**Sheets that contain tellurium: effective hole mass, effective electron mass and band gap**

I calculated the effective hole mass, effective electron mass and band gap of 13 sheets that contain tellurium with r2SCAN in GPAW 26.7.0, and the table below lists the results.

| crystal | hole mass (mₑ) | electron mass (mₑ) | band gap (eV) |
|---|---|---|---|
| W2Mo2Te4SeS3 | 5.03 | 0.534 | 1.205 |
| W2MoTe2Se2S2 | 0.48 | 0.399 | 1.484 |
| W2TeS3 | 2.59 | 0.394 | 1.620 |
| Ga4TeSe2S | 0.23 | 0.226 | 1.949 |
| Pb8TeSe3S4 | 0.30 | 0.191 | 1.708 |
| Al8Te4SeS3 | 0.22 | 0.458 | 1.587 |
| Al8Te4Se3S | 0.24 | 0.457 | 1.886 |
| WMoTe2Se2 | 0.62 | 0.462 | 1.359 |
| Ga8TeSe5S2 | 0.28 | 0.239 | 2.236 |
| ZnSnTe2 | 0.20 | 0.317 | 1.233 |
| Mo4Te3Se4S | 0.65 | 0.621 | 1.351 |
| Mo2TeSe2S | 0.63 | 0.488 | 1.443 |
| VReTe4 | 1.05 | 0.798 | 0.681 |

Where the effective electron mass is larger, the band gap tends to be smaller, with some exceptions. Compare Al8Te4SeS3 with ZnSnTe2: the first has the larger effective electron mass (0.458 mₑ against 0.317 mₑ) and still the larger band gap (1.587 eV against 1.233 eV). In this set the effective electron mass is smallest for Pb8TeSe3S4 (0.191 mₑ) and largest for VReTe4 (0.798 mₑ).